Listed below are the density and Young's modulus of 9 crystals of space group C222, as calculated using MACE-MPA-0 and the MACE code.

| crystal | density (g/cm³) | Young's modulus (GPa) |
|---|---|---|
| ScNb2AlO8 | 4.15 | 125.2 |
| Al8Cu3Ru | 4.64 | 119.4 |
| Ti2VSi4Ge2 | 5.25 | 271.6 |
| Zr3HfO8 | 5.42 | 97.7 |
| Y2Fe3CoB4 | 6.05 | 222.3 |
| Zr2Ni2PtRuSi4 | 7.95 | 202.3 |
| Ta2MoSi6 | 8.17 | 415.8 |
| Hf3WO8 | 8.25 | 121.7 |
| AuPdBi4Sb4 | 9.57 | 24.9 |

The Young's modulus and the density appear to be unrelated in this table. Calculations of this kind do not establish whether all of these crystals can be made, and some of them exist only on paper.